### Crystals that contain indium: band gaps

For 9 crystals that contain indium, the band gaps below were calculated with LDA in VASP 6.6.1. Structure relaxation was done separately, with PBEsol. No calculation enters the mean atomic mass, which follows from the formula.

| crystal | structure | band gap (eV) | mean atomic mass (u) |
|---|---|---|---|
| Al5InN6 | C2/m | 3.20 | 27.81 |
| Sc3In2N5 | Immm | 1.01 | 43.45 |
| Y2Sc2InN5 | Immm | 0.45 | 45.26 |
| In2BP3 | Imm2 | 0.17 | 55.56 |
| AlIn3SbP3 | Aem2 | 0.19 | 73.27 |
| InFe3Rh4 | Pmmm | 0.00 | 86.75 |
| In6Se7 | P2_1/m | 0.00 | 95.52 |
| In5Ag2 | C2/m | 0.00 | 112.83 |
| InCu2Au2Sn | I4mm | 0.00 | 125.76 |

- The band gap averages 1.55 eV over the 3 crystals that contain nitrogen and 0.06 eV over all others.
- The band gap tends to be smaller where the mean atomic mass is higher.
- One exception: AlIn3SbP3 has a higher mean atomic mass than In2BP3 (73.27 u against 55.56 u), while its band gap is larger (0.19 eV against 0.17 eV).

These results do not establish that each crystal can be made, and some of them exist only on paper.